Here you will find calculated values of the band gaps for 8 crystals of space group Pm that contain oxygen. The calculations were done with PBEsol in VASP 6.6.1. Unlike the other columns, the mean atomic mass was not calculated but taken from the formula of each crystal. Not every crystal here is known to be makeable. Calculations like these cannot settle that, and some of the crystals exist only on paper.

```json
[
  {"crystal": "MgCd3O4", "band gap (eV)": 0.26, "mean atomic mass (u)": 53},
  {"crystal": "Ag2H2SO", "band gap (eV)": 0.00, "mean atomic mass (u)": 44},
  {"crystal": "Cs2PNO6", "band gap (eV)": 2.98, "mean atomic mass (u)": 41},
  {"crystal": "MgCu7O8", "band gap (eV)": 0.00, "mean atomic mass (u)": 37},
  {"crystal": "K8SiSn3O12", "band gap (eV)": 2.31, "mean atomic mass (u)": 37},
  {"crystal": "ScAl4Ga2InO12", "band gap (eV)": 2.90, "mean atomic mass (u)": 30},
  {"crystal": "Li6VPO8", "band gap (eV)": 3.94, "mean atomic mass (u)": 16},
  {"crystal": "KLiH2O2", "band gap (eV)": 3.12, "mean atomic mass (u)": 13}
]
```

Crystals with a larger band gap mostly have a lower mean atomic mass, though not in every case. MgCd3O4 and MgCu7O8 go against this tendency. The band gap of MgCd3O4 (0.26 eV) is larger than that of MgCu7O8 (0.00 eV), yet its mean atomic mass (53 u) is higher than the mean atomic mass of MgCu7O8 (37 u).